Point defects in crystals that contain zinc: calculated substitution energy, change in volume per atom and maximum gap near the Fermi level

Listed below are 6 point defects in crystals that contain zinc with their substitution energy, change in volume per atom and maximum gap near the Fermi level, all calculated with PBEsol using GPAW.

| crystal | crystal structure | defect | substitution energy (eV) | change in volume (%) | max. gap near the Fermi level (eV) |
|---|---|---|---|---|---|
| ZnS | zinc blende | Sb-doped, cell of 32 atoms | 3.312 | 2.4 | 1.4 |
| LiZnP | half-Heusler | Mg-doped, cell of 48 atoms | 1.719 | 1.1 | 1.1 |
| Zn2CdSeS2 | P3m1 | Li-doped, cell of 24 atoms | -0.636 | -2.9 | 1.1 |
| ZnTe | zinc blende | Bi-doped, cell of 32 atoms | 1.822 | 0.3 | 1.0 |
| ZnCdTeSe | R3m | Ag-doped, cell of 28 atoms | 1.469 | 0.5 | 0.5 |
| Zn2CdTeS2 | P3m1 | P-doped, cell of 36 atoms | 1.457 | -0.8 | 0.3 |

The values of change in volume per atom span from 2.4 % for Sb-doped ZnS down to -2.9 % for Li-doped Zn2CdSeS2. Crystals with a higher substitution energy tend to have a larger change in volume per atom.

The tendency does not hold for Bi-doped ZnTe and Mg-doped LiZnP. Although Bi-doped ZnTe has a higher substitution energy, 1.822 eV against 1.719 eV, its change in volume per atom of 0.3 % is smaller than the 1.1 % of Mg-doped LiZnP. Averaged over the 3 crystals that contain cadmium, the change in volume per atom is -1.1 %. The remaining crystals average 1.3 %. All defects are neutral. Their energies refer to atoms exchanged with the pure elements.